Below are 6 crystals that contain manganese. For each one, the table gives volume per atom, Fermi velocity, density and net spin moment per atom. The values come from MS2 calculations in VASP 6.6.1.

| crystal | structure | volume per atom (Å³) | mean Fermi velocity (×10⁵ m/s) | density (g/cm³) | net moment per atom (μB) |
|---|---|---|---|---|---|
| MnAl | CsCl type | 12.487 | 3.35 | 5.447 | 0.96 |
| MnHg | CsCl type | 17.740 | 7.22 | 11.960 | 2.05 |
| MnPt3 | Cu3Au type | 14.509 | 4.40 | 18.317 | 1.08 |
| MnAu | CsCl type | 16.190 | 8.49 | 12.919 | 2.15 |
| MnNi3 | Cu3Au type | 10.922 | 4.55 | 8.781 | 1.37 |
| MnZn | CsCl type | 12.784 | 3.64 | 7.814 | 1.41 |

- The largest net spin moment per atom in the table belongs to MnAu. The smallest belongs to MnAl.
- Crystals with a larger net spin moment per atom mostly have a higher Fermi velocity as well.
- The tendency does not hold for MnZn and MnPt3. The net spin moment per atom is 1.41 μB for MnZn and 1.08 μB for MnPt3. The Fermi velocity is 3.64 ×10⁵ m/s for MnZn and 4.40 ×10⁵ m/s for MnPt3, so lower for MnZn.